All values in this table were calculated with r2SCAN+D3(BJ), using VASP 6.6.1. It covers the band gap and energy above the bulk of 12 sheets that contain tellurium.

| crystal | form | band gap (eV) | energy above the bulk (J/m²) |
|---|---|---|---|
| Zr3TiTe8 | 2 layers | 0.0 | 0.340 |
| GeTeSe | 4 layers | 0.0 | 0.361 |
| Zr2Te3Se | single layer | 0.0 | 0.351 |
| MoTe2 | single layer | 0.0 | 0.415 |
| CdSnTeSe | single layer | 0.3 | 0.295 |
| Sb6Te7Se2 | 2 layers | 0.6 | 0.323 |
| Bi2Sb4Te9 | 2 layers | 0.7 | 0.317 |
| Sb4Te3Se2S | single layer | 0.8 | 0.312 |
| BiSbTeSe2 | 3 layers | 0.9 | 0.333 |
| InSiTe3 | single layer | 1.1 | 0.280 |
| Bi3SbTe6 | single layer | 1.1 | 0.317 |
| BiTeI | single layer | 1.9 | 0.242 |

Of all entries, MoTe2 had the highest energy above the bulk (0.415 J/m²) and BiTeI the lowest (0.242 J/m²). A larger band gap mostly went together with a lower energy above the bulk. The trend did not hold for BiSbTeSe2 compared with CdSnTeSe. Although BiSbTeSe2 had the larger band gap (0.9 eV versus 0.3 eV), its energy above the bulk (0.333 J/m²) was higher than that of CdSnTeSe (0.295 J/m²).